CP2K 2026.2 was used with PBE+D3 to calculate the lattice parameter a and minimum direct gap of 6 crystals of space group P-3m1 that contain nitrogen. The table gives the results. Unlike the other columns, the mean atomic mass is fixed by the formula. It was not calculated.

```
crystal   a (Å)  mean atomic mass (u)  minimum direct gap (eV)
CaMg2N2  3.5600                 23.34                     1.92
Ca2NF    3.4598                 28.29                     1.66
Ca2NCl   3.6020                 32.40                     2.33
Ca2HN    3.4928                 23.79                     1.78
Mg2CdN2  3.5730                 37.81                     0.57
SrMg2N2  3.6444                 32.85                     1.64
```

Where the mean atomic mass is higher, the minimum direct gap is mostly smaller. Check Ca2NCl and Ca2HN for yourself. Ca2NCl has the higher mean atomic mass (32.40 u, against 23.79 u for Ca2HN), yet its minimum direct gap (2.33 eV) is larger than that of Ca2HN (1.78 eV). Averaged over the 3 crystals that contain magnesium, the minimum direct gap is 1.38 eV. Averaged over the others, it is 1.92 eV. Ca2NCl has the largest minimum direct gap in the table, at 2.33 eV. Mg2CdN2 has the smallest, at 0.57 eV.